Calculated mean nearest-neighbour distance, formation energy, density and band gap of crystals of space group R-3m that contain selenium

You'll find 8 crystals of space group R-3m that contain selenium listed below together with their mean nearest-neighbour distance, formation energy, density and band gap, each calculated with LDA using Quantum ESPRESSO.

| crystal | mean nearest-neighbour distance (Å) | formation energy (eV/atom) | density (g/cm³) | band gap (eV) |
|---|---|---|---|---|
| Pb2TeSe | 3.0680 | -0.442 | 8.644 | 0.3 |
| Pb4Te3Se | 3.1264 | -0.403 | 8.625 | 0.4 |
| Sn3Pb4Se7 | 2.9709 | -0.490 | 7.750 | 0.0 |
| Sb2Se3 | 2.8156 | -0.250 | 6.294 | 0.0 |
| Cs2CdSe2O6 | 2.0067 | -1.543 | 5.492 | 3.9 |
| Rb2CdSe2O6 | 1.9629 | -1.535 | 5.045 | 4.0 |
| Na2CdSe2O6 | 1.8737 | -1.416 | 4.465 | 3.8 |
| K2CdSe2O6 | 1.9311 | -1.531 | 4.435 | 4.0 |

On the whole, crystals with a larger mean nearest-neighbour distance also have a higher density, though not without exceptions. Pb4Te3Se goes against this: its mean nearest-neighbour distance is larger than that of Pb2TeSe (3.1264 Å against 3.0680 Å), yet its density is lower (8.625 g/cm³ against 8.644 g/cm³).

Whether all of these crystals can be made is not something calculations like these can settle. Some of them exist only on paper.